**Table of crystals of space group P3m1 with density of states near the Fermi level, minimum optical phonon frequency, longitudinal speed of sound and elastic constant C11**

11 crystals of space group P3m1, each with its density of states near the Fermi level, minimum optical phonon frequency, longitudinal speed of sound and elastic constant C11. The numbers come from my PBEsol calculations in the unnamed plane-wave code.

```
crystal,DOS within 0.2 eV of the Fermi level (states/eV per atom),min. optical phonon at Γ (cm⁻¹),longitudinal speed of sound (km/s),C11 (GPa)
NiCuRu2,1.08,104,5.971,425.78
CuAuPd2,0.76,56,4.376,270.56
AlMoN2,0.74,165,7.632,304.73
ZrWC,0.58,133,5.342,397.19
HfTa2SiC4,0.53,62,5.376,305.83
Al3NiCuRu,0.51,131,6.009,302.72
TaWMoN3,0.45,109,6.769,656.89
HfMoCO,0.38,139,6.217,445.67
Ta3WC2,0.30,74,5.610,511.72
Hf2TaC2N,0.27,94,6.263,529.40
WSiN2,0.09,192,6.934,446.99
```

AlMoN2 has the highest longitudinal speed of sound in the table, 7.632 km/s. CuAuPd2 has the lowest, 4.376 km/s. A higher minimum optical phonon frequency tends to go with a higher longitudinal speed of sound, though not in every case. ZrWC and Hf2TaC2N go against this. ZrWC has the higher minimum optical phonon frequency (133 cm⁻¹ against 94 cm⁻¹), yet its longitudinal speed of sound is lower: 5.342 km/s against 6.263 km/s. Averaged over the 4 crystals that contain nitrogen, the longitudinal speed of sound is 6.899 km/s. For the others it is 5.557 km/s.